Crystals of space group R3 that contain tin: formation energy, band gap and density

We use the unnamed code to calculate, with r2SCAN, the formation energy, band gap and density of 18 crystals of space group R3 that contain tin. The table collects the results. The column of mean atomic mass needs no calculation. We read it off the formula.

\begin{tabular}{lrrrr}
\hline
crystal & formation energy (eV/atom) & band gap (eV) & mean atomic mass (u) & density (g/cm³) \\
\hline
CuAgAu4Sn6 & -0.067 & 0.00 & 139.30 & 10.37 \\
HfCd2SnO6 & -2.201 & 2.60 & 61.80 & 8.17 \\
Ni4Si3Sn & -0.180 & 0.00 & 54.72 & 7.26 \\
LiSn2BiO6 & -1.701 & 2.59 & 54.93 & 7.26 \\
ZnCuSn2O6 & -1.475 & 0.00 & 46.23 & 6.77 \\
Cu2GeSnO6 & -1.268 & 0.00 & 41.44 & 6.69 \\
Cd2SiSnO6 & -1.899 & 2.32 & 46.76 & 6.68 \\
Ga7Sn & 0.130 & 0.00 & 75.85 & 6.44 \\
Ge3Sn3N8 & 0.127 & 1.03 & 49.01 & 6.21 \\
MgZnGeSnO6 & -2.025 & 3.14 & 37.70 & 5.91 \\
MgGeSn2O6 & -1.793 & 2.37 & 43.03 & 5.82 \\
CaMgSn2O6 & -2.384 & 3.47 & 39.78 & 5.40 \\
MgTiZnSnO6 & -2.465 & 3.30 & 35.23 & 5.39 \\
SnC7 & 1.459 & 0.62 & 25.35 & 5.39 \\
MgTiGeSnO6 & -2.263 & 1.58 & 35.95 & 5.07 \\
Mg2SiSnO6 & -2.598 & 4.40 & 29.14 & 4.87 \\
Si11Sn & 0.058 & 0.57 & 35.64 & 2.80 \\
Si13Sn & 0.035 & 0.77 & 34.56 & 2.73 \\
\hline
\end{tabular}

On the whole, the crystals with the higher formation energy have the smaller band gap. Compare Ge3Sn3N8 and ZnCuSn2O6. The formation energy of Ge3Sn3N8 is higher, 0.127 eV/atom against -1.475 eV/atom, but its band gap is larger: 1.03 eV against 0.00 eV.

Compare also SnC7 and CuAgAu4Sn6: the formation energy is 1.459 eV/atom for SnC7 and -0.067 eV/atom for CuAgAu4Sn6, so SnC7 has the higher formation energy. The band gap, however, is larger for SnC7 (0.62 eV) than for CuAgAu4Sn6 (0.00 eV). On average, the band gap is 3.04 eV for the 6 crystals that contain magnesium and 0.88 eV for the others.

Such calculations say nothing about whether each crystal can be made. Some of the crystals listed exist only on paper.